Table of minimum direct gaps for crystals that contain sulfur

We calculated the minimum direct gaps of 9 crystals that contain sulfur. The method was PBE+D3(BJ), and the program was GPAW. The results are in the table. The crystal structures had been relaxed with PBEsol before these calculations. Unlike the other columns, the mean atomic mass was not computed. It was derived from the formula.

\begin{tabular}{lrrr}
\hline
crystal & structure & minimum direct gap (eV) & mean atomic mass (u) \\
\hline
In2S3 & Cc & 1.648 & 65 \\
Rb4GeS4 & P-43m & 2.296 & 60 \\
Cd2SeS & P-4m2 & 0.802 & 84 \\
ZnCd2SeS2 & Imm2 & 1.148 & 72 \\
Li2S & antifluorite & 4.367 & 15 \\
Mg6Cd2Se3S5 & P3m1 & 1.429 & 48 \\
Mg6SO5 & P2/m & 2.074 & 21 \\
Zn3As2S2Cl8 & C2/m & 2.399 & 46 \\
LiGaS2 & P-3m1 & 2.167 & 35 \\
\hline
\end{tabular}

The minimum direct gap was largest for Li2S (4.367 eV) and smallest for Cd2SeS (0.802 eV). Mean atomic mass and minimum direct gap tended to move in opposite directions. A higher mean atomic mass usually came with a smaller minimum direct gap. The tendency failed for Rb4GeS4 and Mg6SO5. Rb4GeS4 had a higher mean atomic mass (60 u against 21 u). But its minimum direct gap of 2.296 eV was larger than the 2.074 eV of Mg6SO5. The 3 crystals that contain selenium had a mean minimum direct gap of 1.126 eV. The others averaged 2.492 eV.